For 6 crystals of space group R-3m that contain titanium, the density of states near the Fermi level and lattice parameter a were calculated with the unnamed plane-wave code at the LDA level. The results are given in the table.

<table>
<tr><th>crystal</th><th>DOS within 0.2 eV of the Fermi level (states/eV per atom)</th><th>a (Å)</th></tr>
<tr><td>Ti5Al2C3</td><td>0.3</td><td>3.0230</td></tr>
<tr><td>TiWC2</td><td>0.3</td><td>3.0236</td></tr>
<tr><td>MgTi</td><td>0.7</td><td>2.8372</td></tr>
<tr><td>TiGe</td><td>0.9</td><td>2.8942</td></tr>
<tr><td>TiCu</td><td>1.0</td><td>2.6113</td></tr>
<tr><td>TiAl</td><td>1.1</td><td>2.8158</td></tr>
</table>

Among the crystals listed, the lattice parameter a is largest for TiWC2, at 3.0236 Å, and smallest for TiCu, at 2.6113 Å. The density of states near the Fermi level and the lattice parameter a are found to change in opposite directions in most cases. Not every pair fits. For TiGe the density of states near the Fermi level is 0.9 states/eV per atom and the lattice parameter a is 2.8942 Å. For MgTi they are 0.7 states/eV per atom and 2.8372 Å. The lattice parameter a of TiGe is larger, although its density of states near the Fermi level is higher.